**Overview of substitution energy and change in volume per atom in point defects in crystals that contain selenium**

For this table we calculated the substitution energy and change in volume per atom of 9 point defects in crystals that contain selenium, using rVV10 as implemented in the unnamed code.

| crystal | crystal structure | defect | substitution energy (eV) | change in volume (%) |
|---|---|---|---|---|
| WSe2 | P6_3/mmc | Si-doped, cell of 24 atoms | 3.494 | 1.6 |
| Ga3InTeSe3 | P3m1 | Sb-doped, cell of 32 atoms | 1.330 | 0.6 |
| TiMoSe2S2 | P3m1 | Cl-doped, cell of 24 atoms | -0.647 | 0.3 |
| AlSe | P6_3mc | Br-doped, cell of 48 atoms | 0.941 | -0.1 |
| SnSe2 | CdI2 type | Lu-doped, cell of 27 atoms | -2.580 | -0.3 |
| Ga8Se5S3 | P3m1 | Zn-doped, cell of 48 atoms | 0.424 | -0.7 |
| Ge8Se7S | Pm | As-doped, cell of 32 atoms | 1.305 | -0.8 |
| ZrSn3Se8 | P2/m | Al-doped, cell of 36 atoms | -0.620 | -1.7 |
| HfSe2 | CdI2 type | Mo-doped, cell of 27 atoms | 3.267 | -1.8 |

The change in volume per atom does not follow the substitution energy in any obvious pattern within this set. With a substitution energy of 1.330 eV for Sb-doped Ga3InTeSe3 and 1.305 eV for As-doped Ge8Se7S, the two are almost equal in substitution energy. Their change in volume per atom values, 0.6 % and -0.8 %, are not. All defects here carry no charge. Their energies refer to atoms exchanged with the pure elements.